## Calculated outward shift of the neighbours and maximum shift of a host atom of point defects in crystals that contain tellurium

Calculations with PBEsol in the unnamed code give the outward shift of the neighbours and maximum shift of a host atom for the 17 point defects in crystals that contain tellurium in the table below.

| crystal | crystal structure | defect | mean outward shift of neighbours (Å) | max. shift of a host atom (Å) |
|---|---|---|---|---|
| MgZn2Te3 | Cm | Mg vacancy (site 1 of 2), cell of 35 atoms | -0.30 | 0.35 |
| AgInTe2 | P-4m2 | Ag vacancy, cell of 31 atoms | -0.24 | 0.25 |
| Cu2SiTe3 | Imm2 | Si-on-Te antisite (next to 2 Cu and 2 Si), cell of 30 atoms | -0.24 | 0.27 |
| MgZn6Te7 | R3m | Zn vacancy (site 6 of 6), cell of 41 atoms | -0.19 | 0.22 |
| MgGaInTe4 | I-4 | Ga-on-In antisite, cell of 35 atoms | -0.16 | 0.16 |
| Bi2Sb2Te5S | P1 | Sb-on-Te antisite (site 1 of 5), cell of 30 atoms | -0.09 | 0.15 |
| MgZn5Te3S3 | Pm | Zn-on-Te antisite (site 1 of 3), cell of 24 atoms | -0.09 | 0.44 |
| RbBiTe2 | P6_3/mmc | Bi vacancy, cell of 31 atoms | -0.05 | 0.06 |
| CuBiTeO | P4/nmm | O vacancy, cell of 31 atoms | -0.03 | 0.16 |
| Pb4TeSe3 | Cmmm | Se-on-Pb antisite (next to 4 Se and 2 Te), cell of 32 atoms | -0.01 | 0.25 |
| Mo5Te2Se8 | – | Se vacancy (site 7 of 8), sheet, cell of 29 atoms | -0.01 | 0.14 |
| Pb4TeS3 | Amm2 | Pb vacancy (site 1 of 3), cell of 31 atoms | 0.00 | 0.21 |
| MoTeSe | – | Te-on-Se antisite (site 1 of 2), sheet, cell of 36 atoms | 0.02 | 0.07 |
| LaNdTe6 | – | Te vacancy (next to 2 Nd and 4 Te), sheet, cell of 31 atoms | 0.04 | 0.08 |
| Bi2Sb2Te5Se | – | Te-on-Bi antisite (next to 1 Se and 5 Te), sheet, cell of 20 atoms | 0.07 | 0.54 |
| PtTe2 | CdI2 type | Te vacancy, cell of 26 atoms | 0.12 | 0.19 |
| Mg4Hg2Te3Se3 | P3m1 | Te-on-Se antisite (site 1 of 3), cell of 48 atoms | 0.13 | 0.28 |

The maximum shift of a host atom is largest for the Te-on-Bi antisite in Bi2Sb2Te5Se, at 0.54 Å, and smallest for the Bi vacancy in RbBiTe2, at 0.06 Å. In this table, the maximum shift of a host atom and the outward shift of the neighbours show no clear relation to each other. Of the crystals in the table, 3 contain zinc. Their mean maximum shift of a host atom is 0.34 Å, while that of the others is 0.20 Å.